# Crystals that contain tin: density of states near the Fermi level, degree of spin polarisation near the Fermi level and density

I calculated the density of states near the Fermi level, degree of spin polarisation near the Fermi level and density of 6 crystals that contain tin with LDA, using CP2K, and collected the results in the table below.

<table>
<tr><th>crystal</th><th>structure</th><th>DOS within 0.2 eV of the Fermi level (states/eV per atom)</th><th>degree of spin polarisation (%)</th><th>density (g/cm³)</th></tr>
<tr><td>MnCoSn</td><td>P6_3/mmc</td><td>0.8</td><td>21.21</td><td>9.4</td></tr>
<tr><td>CaMnSn</td><td>P4/nmm</td><td>0.8</td><td>24.64</td><td>5.1</td></tr>
<tr><td>TiCo2Sn</td><td>Heusler</td><td>0.5</td><td>27.00</td><td>9.0</td></tr>
<tr><td>MnNi2Sn</td><td>Heusler</td><td>0.6</td><td>27.30</td><td>9.4</td></tr>
<tr><td>InCuSn2O6</td><td>Amm2</td><td>0.3</td><td>86.01</td><td>6.5</td></tr>
<tr><td>CuSnO3</td><td>R-3</td><td>0.5</td><td>100.00</td><td>7.0</td></tr>
</table>

The density of states near the Fermi level and the degree of spin polarisation near the Fermi level tend to run against each other: where the density of states near the Fermi level is higher, the degree of spin polarisation near the Fermi level is mostly lower. This does not hold for MnNi2Sn and TiCo2Sn: MnNi2Sn has the higher density of states near the Fermi level of the two, 0.6 states/eV per atom against 0.5 states/eV per atom, and still the higher degree of spin polarisation near the Fermi level, 27.30 % against 27.00 %. I find the highest degree of spin polarisation near the Fermi level for CuSnO3 (100.00 %) and the lowest degree of spin polarisation near the Fermi level for MnCoSn (21.21 %). Averaged over the 3 crystals that contain manganese, the degree of spin polarisation near the Fermi level is 24.38 %. For the rest it is 71.00 %.